# Calculated effective electron mass, band gap and effective hole mass for crystals of three elements

The effective electron mass, band gap and effective hole mass given below for 6 crystals of three elements come from calculations with r2SCAN in Quantum ESPRESSO 7.5.

```
crystal  structure  electron mass (mₑ)  band gap (eV)  hole mass (mₑ)
K2IBr       P4/mmm               0.365          4.691           1.213
YAl4N5        I4/m               0.401          2.993           0.460
KNbS3          R3m               0.438          0.704           0.666
BaClF       P4/nmm               0.550          6.000           1.622
BaCO3          R3m               0.957          5.178           2.612
TiSiO4      I4_1md               2.082          2.140           1.550
```

- At one end of the range sits BaClF, whose band gap is 6.000 eV, and at the other end sits KNbS3, with 0.704 eV.
- The band gap tends to follow the effective hole mass, being larger for most crystals whose effective hole mass is larger.
- KNbS3 and YAl4N5 run against this tendency. Although the effective hole mass of KNbS3 is larger, 0.666 mₑ as against 0.460 mₑ, its band gap (0.704 eV) is smaller than that of YAl4N5 (2.993 eV).